# Calculated defect formation energy and maximum gap near the Fermi level for sulfur vacancies

For 11 sulfur vacancies, the defect formation energy and maximum gap near the Fermi level were calculated with r2SCAN+D3(BJ)-ATM using the unnamed code, and the results are given below.

```
crystal      crystal structure                                               defect  defect formation energy (eV)  max. gap near the Fermi level (eV)
WMo3S8                    Pmm2            S vacancy (site 1 of 4), cell of 23 atoms                          3.41                                0.35
W3MoS8                   P-6m2            S vacancy (site 1 of 4), cell of 47 atoms                          3.52                                0.53
Zr2Sn2SeS7                  Cm            S vacancy (site 3 of 5), cell of 23 atoms                          1.77                                0.57
Mo2SeS3                     Pm            S vacancy (site 1 of 3), cell of 35 atoms                          3.35                                0.59
Ga8Se5S3                  P3m1            S vacancy (site 1 of 3), cell of 47 atoms                          3.70                                0.68
Zn2Cd3Te3S2                R3m  S vacancy (next to 3 Cd and 1 Zn), cell of 29 atoms                          3.47                                0.75
Ga4In2SeS5                   –     S vacancy (site 1 of 5), sheet, cell of 35 atoms                          3.63                                1.00
Mo2SBr2                   Cmcm            S vacancy (4-fold site), cell of 29 atoms                          3.39                                1.33
Na6S5O                    P31m            S vacancy (site 2 of 3), cell of 35 atoms                          0.51                                1.62
Sc4SeS5                      –     S vacancy (site 3 of 5), sheet, cell of 29 atoms                          3.04                                1.63
ZnS                   wurtzite                          S vacancy, cell of 35 atoms                          4.27                                2.53
```

Of all entries, the maximum gap near the Fermi level of the S vacancy in ZnS was largest (2.53 eV), and that of the S vacancy in WMo3S8 was smallest (0.35 eV). Comparing defect formation energy with maximum gap near the Fermi level for these crystals gave no clear tendency in either direction.

All defects were treated as neutral. Their energies referred to atoms exchanged with the pure elements.